Here 15 crystals of space group Amm2 are set side by side by their bulk modulus, shear modulus and mean nearest-neighbour distance. Every value was computed with SevenNet-l3i5+D3(BJ) using SevenNet 0.13.0.

```
crystal,bulk modulus (GPa),shear modulus (GPa),mean nearest-neighbour distance (Å)
ScTaPb2O6,113.62,48.20,2.0603
RbK2Ta3B2O12,155.25,61.76,1.8529
RbHf2AlS5O,73.64,33.54,2.2956
ScVPb2O6,84.77,27.88,1.9765
Ga4SbAs2P,65.01,28.44,2.4252
SrTi2PbO6,115.18,65.57,2.0397
Al4SbAs2P,64.35,27.75,2.4410
ScNbPb2O6,105.06,43.86,2.0533
Ca8Bi3AsO2,48.08,16.01,2.6402
Rb2KTa3B2O12,157.16,67.79,1.8566
AlGaB2N4,257.16,158.70,1.6955
In4SbAs2P,49.48,19.27,2.6240
Ca8BiAs3O2,55.64,28.35,2.5913
Sr2ZrTiO6,134.43,37.78,2.0761
Ba3HfTi2O9,128.10,81.78,2.1114
```

The shear modulus spans a range from 16.01 GPa for Ca8Bi3AsO2 up to 158.70 GPa for AlGaB2N4. In most cases, the crystals with the higher shear modulus are also the ones with the higher bulk modulus. ScTaPb2O6 and Sr2ZrTiO6 go against the tendency: ScTaPb2O6 has the higher shear modulus of the two (48.20 GPa against 37.78 GPa), while its bulk modulus is lower (113.62 GPa against 134.43 GPa). Likewise, the shear modulus of Ga4SbAs2P is higher than that of ScVPb2O6, 28.44 GPa against 27.88 GPa, and still its bulk modulus is lower, with 65.01 GPa for Ga4SbAs2P compared with 84.77 GPa for ScVPb2O6. Going down the group for one element while the rest stays fixed gives an uneven path for the shear modulus: Al4SbAs2P 27.75 GPa, Ga4SbAs2P 28.44 GPa, In4SbAs2P 19.27 GPa. Among the 3 entries that contain boron, the mean shear modulus is 96.08 GPa, while for the others it is 38.20 GPa.